Minimum direct gap, volume per atom and effective electron mass across a set of crystals of space group Pm

We calculated the minimum direct gap, volume per atom and effective electron mass of 9 crystals of space group Pm with rev-vdW-DF2, running the calculations in VASP. The table gathers the results.

```
crystal      minimum direct gap (eV)  volume per atom (Å³)  electron mass (mₑ)
WSiP2O8                         1.29                  12.5                 2.4
W4Te7S                          0.73                  24.6                 0.5
Ge5Sn3TeSe7                     0.57                  25.6                 0.2
Ge2Sn2TeS3                      0.50                  25.1                 0.4
Ge5Sn3Se5S3                     0.74                  24.0                 0.3
PtSnSe2S2                       0.70                  22.0                 0.5
Pb8Te3Se4S                      0.33                  31.2                 0.1
CdSnO2                          1.52                  18.0                 0.6
Ga4In4Se7S                      0.37                  26.9                 0.1
```

As a rough rule, crystals with a larger volume per atom tend to have a smaller effective electron mass. W4Te7S and Ge5Sn3Se5S3 run against this tendency. W4Te7S has the larger volume per atom of the two (24.6 Å³ and 24.0 Å³), while its effective electron mass is larger (0.5 mₑ and 0.3 mₑ).

Averaged over the 6 crystals that contain sulfur, the volume per atom is 25.6 Å³, compared with 18.7 Å³ for the remaining crystals. The largest volume per atom belongs to Pb8Te3Se4S (31.2 Å³), the smallest to WSiP2O8 (12.5 Å³).